Elastic constant C44, Poisson's ratio, band gap and elastic constant C13 for a set of crystals of space group P-4m2

The following values of elastic constant C44, Poisson's ratio, band gap and elastic constant C13 were calculated for 9 crystals of space group P-4m2 with LDA, using VASP.

| crystal | C44 (GPa) | Poisson's ratio | band gap (eV) | C13 (GPa) |
|---|---|---|---|---|
| HgCdTe2 | 21.3 | 0.355 | 0.000 | 41 |
| HgCdSe2 | 22.9 | 0.379 | 0.000 | 52 |
| In2SbP | 32.6 | 0.306 | 0.000 | 45 |
| B2PN | 258.1 | 0.148 | 0.353 | 124 |
| GaAlSb2 | 39.7 | 0.264 | 0.405 | 42 |
| InAlSb2 | 33.1 | 0.286 | 0.553 | 40 |
| ZnCdSe2 | 30.5 | 0.347 | 0.704 | 56 |
| InBN2 | 125.9 | 0.281 | 0.905 | 166 |
| CdZnS2 | 36.0 | 0.349 | 1.361 | 67 |

The highest Poisson's ratio in the table belongs to HgCdSe2, at 0.379. The lowest Poisson's ratio belongs to B2PN, at 0.148. As a rule, though with exceptions, the crystals with a higher elastic constant C44 have a lower Poisson's ratio. The tendency does not hold for CdZnS2 and In2SbP. Although CdZnS2 has the higher elastic constant C44, 36.0 GPa compared with 32.6 GPa, its Poisson's ratio of 0.349 is higher than the 0.306 of In2SbP. For the 4 crystals that contain cadmium, the mean Poisson's ratio is 0.357. For the remaining crystals it is 0.257.